Band gap and volume per atom for a set of crystals that contain cadmium

Using VASP 6.6.1 with BEEF-vdW, we calculated the band gap and volume per atom of 11 crystals that contain cadmium. Here are the numbers.

```
crystal      structure  band gap (eV)  volume per atom (Å³)
Cd2Pb2Te3Se       P3m1          1.095                  41.2
ZnCd5Se6          P3m1          0.503                  29.5
CdPbP2           I-42d          0.000                  28.4
ZnCdC2N4         P-3m1          2.244                  12.6
CdCu2SiTe4        Aem2          0.000                  29.9
Zr10ZnCdPb6      P-31m          0.000                  22.9
ZnCd5Te6          P3m1          0.510                  36.1
CdCu2SnTe4        Aem2          0.000                  32.3
CdCu2SnSe4       I-42m          0.000                  26.1
MgCdPb2P4          I-4          0.000                  27.9
ZnCd5S6           P3m1          1.138                  25.6
```

Of all the crystals listed, Cd2Pb2Te3Se has the largest volume per atom at 41.2 Å³, while ZnCdC2N4 has the smallest at 12.6 Å³. Comparing the volume per atom with the band gap across the table shows no clear pattern.

The 4 crystals that contain tellurium have a mean volume per atom of 34.9 Å³, compared with 24.7 Å³ for the others. We can follow one group of the periodic table in the series ZnCd5S6 25.6 Å³, ZnCd5Se6 29.5 Å³, ZnCd5Te6 36.1 Å³. With each step down, the volume per atom rises. A good pair to compare is CdCu2SnSe4 and ZnCd5S6. Their volumes per atom are close, at 26.1 Å³ and 25.6 Å³, while their band gaps are well apart, at 0.000 eV and 1.138 eV.